# Table of band gaps: crystals that contain oxygen

For 7 crystals that contain oxygen, band gaps were calculated with r2SCAN, using VASP 6.6.1. The table gives the results. Unlike the other columns, the mean atomic mass needs no calculation. The formula fixes it.

| crystal | structure | band gap (eV) | mean atomic mass (u) |
|---|---|---|---|
| SiO2 | Cmme | 6.20 | 20.03 |
| SiO2 | Fddd | 6.40 | 20.03 |
| SiO2 | I4_122 | 5.58 | 20.03 |
| TiO2 | I4/m | 2.02 | 26.62 |
| TiO | P-62m | 0.00 | 31.93 |
| BaTiO3 | P4mm | 2.17 | 46.64 |
| SnO2 | Pbcn | 2.06 | 50.24 |

The table shows a tendency: a larger band gap goes mostly with a lower mean atomic mass. Against the trend, BaTiO3 has a larger band gap than TiO2, 2.17 eV against 2.02 eV, and a mean atomic mass that is higher, 46.64 u against 26.62 u. The band gap ranges from 0.00 eV for TiO to 6.40 eV for SiO2 (Fddd).